Surface energy and mean nearest-neighbour distance of films with (11-20) faces, a worked exercise

The table below lists the surface energy and mean nearest-neighbour distance of 9 films with (11-20) faces, all calculated with PET-MAD-S 1.6 in UPET.

```json
[
  {"crystal": "LiAgF2(11-20)", "crystal structure": "P6_3/mmc", "film": "5.9 Å", "surface energy (J/m²)": 0.64, "mean nearest-neighbour distance (Å)": 2.002},
  {"crystal": "K4PdPt(11-20)", "crystal structure": "R-3m", "film": "5.4 Å", "surface energy (J/m²)": 0.24, "mean nearest-neighbour distance (Å)": 3.131},
  {"crystal": "HfTiC2(11-20)", "crystal structure": "R-3m", "film": "9.4 Å", "surface energy (J/m²)": 3.83, "mean nearest-neighbour distance (Å)": 2.122},
  {"crystal": "AlIn2SbP2(11-20)", "crystal structure": "P-3m1", "film": "7.6 Å", "surface energy (J/m²)": 0.32, "mean nearest-neighbour distance (Å)": 2.550},
  {"crystal": "Cd2PI(11-20)", "crystal structure": "P3m1", "film": "4.3 Å", "surface energy (J/m²)": 0.23, "mean nearest-neighbour distance (Å)": 2.547},
  {"crystal": "GePb2C(11-20)", "crystal structure": "R3m", "film": "4.0 Å", "surface energy (J/m²)": 0.51, "mean nearest-neighbour distance (Å)": 2.316},
  {"crystal": "TaWN2(11-20)", "crystal structure": "P-6m2", "film": "7.2 Å", "surface energy (J/m²)": 2.39, "mean nearest-neighbour distance (Å)": 2.114},
  {"crystal": "V2SiS2N2(11-20)", "crystal structure": "P-6m2", "film": "4.5 Å", "surface energy (J/m²)": 1.70, "mean nearest-neighbour distance (Å)": 1.960},
  {"crystal": "Al3CuPt(11-20)", "crystal structure": "P3m1", "film": "8.5 Å", "surface energy (J/m²)": 1.40, "mean nearest-neighbour distance (Å)": 2.479}
]
```

Looking down the mean nearest-neighbour distance column, the values run from 1.960 Å for V2SiS2N2(11-20) up to 3.131 Å for K4PdPt(11-20). The surface energy and the mean nearest-neighbour distance broadly move in opposite directions: the crystals with a higher surface energy are, for the most part, those with a smaller mean nearest-neighbour distance. This does not hold for every pair. Although the surface energy of HfTiC2(11-20) (3.83 J/m²) is higher than that of LiAgF2(11-20) (0.64 J/m²), the mean nearest-neighbour distance of HfTiC2(11-20) is larger: 2.122 Å against 2.002 Å.